### Outward shift of the neighbours and maximum shift of a host atom in a set of germanium vacancies

The 14 germanium vacancies in the table below are compared by their outward shift of the neighbours and maximum shift of a host atom, which were computed with tblite at the GFN1-xTB level.

| crystal | crystal structure | defect | mean outward shift of neighbours (Å) | max. shift of a host atom (Å) |
|---|---|---|---|---|
| SiGe2 | P3m1 | Ge vacancy (next to 1 Ge and 3 Si), cell of 23 atoms | −0.636 | 2.29 |
| Si3Ge5 | Pmm2 | Ge vacancy (site 2 of 4), +0.75% biaxial strain in the (100) plane, cell of 31 atoms | −0.130 | 0.22 |
| SiGe3 | Cm | Ge vacancy (site 3 of 9), cell of 35 atoms | −0.070 | 0.22 |
| Ge3C | P-4m2 | Ge vacancy (next to 4 Ge), cell of 31 atoms | −0.227 | 0.36 |
| Ge7Pb | P3m1 | Ge vacancy (site 2 of 7), cell of 31 atoms | −0.116 | 0.13 |
| SiGe6 | R-3m | Ge vacancy (site 6 of 6), cell of 55 atoms | −0.161 | 0.18 |
| Si7Ge3 | C2 | Ge vacancy (site 2 of 2), cell of 39 atoms | −0.448 | 0.59 |
| Ge7Sn | Amm2 | Ge vacancy (site 2 of 5), cell of 31 atoms | −0.447 | 1.30 |
| Ge | diamond | Ge vacancy, cell of 31 atoms | −0.069 | 0.07 |
| SiGe | Imm2 | Ge vacancy, +1.2% biaxial strain in the (110) plane, cell of 31 atoms | −0.465 | 0.64 |
| SiGe2Sn | P3m1 | Ge vacancy (site 2 of 4), cell of 31 atoms | −0.025 | 0.48 |
| Si4Ge4SnC | Cm | Ge vacancy (site 4 of 4), cell of 29 atoms | −0.626 | 1.18 |
| Si3Ge2 | R3m | Ge vacancy (site 1 of 4), cell of 39 atoms | −0.222 | 0.31 |
| SiGeSn | P3m1 | Ge vacancy (next to 4 Sn), cell of 23 atoms | −0.683 | 0.77 |

Crystals with a larger maximum shift of a host atom tend to have a smaller outward shift of the neighbours, although this is a general tendency and not a strict rule. Not all crystals fit this pattern, as the case of the Ge vacancy in SiGe2Sn and the Ge vacancy in SiGe6 shows: the maximum shift of a host atom of the Ge vacancy in SiGe2Sn is larger (0.48 Å against 0.18 Å), while its outward shift of the neighbours is larger (−0.025 Å against −0.161 Å).